Below are the maximum atomic spin moment, mean nearest-neighbour distance and density of states near the Fermi level of 10 crystals of space group R-3m that contain nickel, each obtained from a PBE calculation in GPAW 26.7.0.

| crystal | max. spin moment of an atom (μB) | mean nearest-neighbour distance (Å) | DOS within 0.2 eV of the Fermi level (states/eV per atom) |
|---|---|---|---|
| NiCu | 0.19 | 2.52 | 0.9 |
| FeNi | 2.54 | 2.52 | 0.9 |
| Mn3Ni3Ge2 | 1.86 | 2.46 | 0.9 |
| Fe4Ni2Cu | 2.73 | 2.41 | 1.0 |
| Fe4Ni2Pt | 2.82 | 2.42 | 1.1 |
| Fe4CoNi2 | 2.77 | 2.44 | 1.1 |
| Fe3Ni2 | 2.71 | 2.45 | 1.1 |
| FeNi4Ru3 | 2.52 | 2.59 | 1.5 |
| MnFe4Ni2 | 2.54 | 2.44 | 1.6 |
| MnNi | 0.44 | 2.46 | 1.7 |

Of the listed crystals, 3 contain manganese. Their mean density of states near the Fermi level is 1.4 states/eV per atom, against 1.1 states/eV per atom for the remainder. No trend links the density of states near the Fermi level to the mean nearest-neighbour distance among the listed crystals.